Below are calculated values of the outward shift of the neighbours and maximum shift of a host atom for 11 germanium vacancies. The method throughout was MACE-MPA-0, run in MACE 0.3.16.

| crystal | crystal structure | defect | mean outward shift of neighbours (Å) | max. shift of a host atom (Å) |
|---|---|---|---|---|
| SiGe3 | P3m1 | Ge vacancy (site 6 of 9), cell of 47 atoms | -0.3 | 0.29 |
| Si3Ge5 | P-43m | Ge vacancy (next to 4 Ge), cell of 31 atoms | -0.3 | 0.33 |
| Si5Ge3 | R3m | Ge vacancy (site 2 of 3), cell of 31 atoms | -0.2 | 0.28 |
| SiGe | C2/m | Ge vacancy (next to 2 Ge and 2 Si), cell of 31 atoms | -0.3 | 0.39 |
| Si2GeN4 | Pm | Ge vacancy (site 2 of 2), cell of 27 atoms | 0.0 | 0.09 |
| Si3Ge3N8 | Pm | Ge vacancy (site 2 of 3), cell of 27 atoms | -0.1 | 0.24 |
| Si3Ge | P3m1 | Ge vacancy (site 3 of 4), cell of 47 atoms | -0.6 | 2.18 |
| SiGe7 | P3m1 | Ge vacancy (site 2 of 7), cell of 31 atoms | -0.3 | 0.37 |
| SiGe3Sn2N8 | C2/m | Ge vacancy (6-fold site), cell of 27 atoms | 0.1 | 0.24 |
| Ge3C | P-6m2 | Ge vacancy (site 3 of 3), cell of 31 atoms | -0.5 | 0.48 |
| Ge9Sn | Cm | Ge vacancy (site 7 of 9), cell of 29 atoms | -0.5 | 1.87 |

Where the outward shift of the neighbours is larger, the maximum shift of a host atom is mostly smaller, though not in every case. The Ge vacancy in SiGe3Sn2N8 goes against this: its outward shift of the neighbours is larger than that of the Ge vacancy in Si2GeN4 (0.1 Å against 0.0 Å), yet its maximum shift of a host atom is larger (0.24 Å against 0.09 Å). For maximum shift of a host atom, the extremes are the Ge vacancy in Si3Ge at 2.18 Å and the Ge vacancy in Si2GeN4 at 0.09 Å, the former being the largest and the latter the smallest in the set.